### Minimum direct gap, formation energy, volume per atom and density for a set of crystals of space group I-42d

For 11 crystals of space group I-42d, the minimum direct gap, formation energy, volume per atom and density were calculated with HSE06 using VASP and are given below.

| crystal | minimum direct gap (eV) | formation energy (eV/atom) | volume per atom (Å³) | density (g/cm³) |
|---|---|---|---|---|
| MgGeSb2 | 0.943 | -0.13 | 31.301 | 4.5 |
| MgHgTe2 | 1.567 | -0.65 | 34.509 | 5.8 |
| MgHgSe2 | 1.668 | -0.85 | 27.817 | 5.7 |
| ZnSiAs2 | 1.819 | -0.29 | 21.588 | 4.7 |
| Al2GeSe | 2.031 | -0.43 | 23.738 | 3.6 |
| MgGeP2 | 2.129 | -0.38 | 21.945 | 3.0 |
| AlCuTe2 | 2.196 | -0.51 | 27.700 | 5.2 |
| CdZnS2 | 2.594 | -0.84 | 22.511 | 4.5 |
| MgZnSe2 | 2.990 | -1.13 | 24.669 | 4.2 |
| ZnBeSe2 | 3.618 | -0.89 | 19.847 | 4.9 |
| ZnBeS2 | 4.153 | -1.04 | 16.856 | 3.4 |

A general tendency is observed for the minimum direct gap to fall as the volume per atom rises. An exception is formed by MgZnSe2 and ZnSiAs2: MgZnSe2 has the larger volume per atom (24.669 Å³ against 21.588 Å³), yet its minimum direct gap is larger (2.990 eV against 1.819 eV). Values of volume per atom extend from 16.856 Å³, calculated for ZnBeS2, up to 34.509 Å³, calculated for MgHgTe2.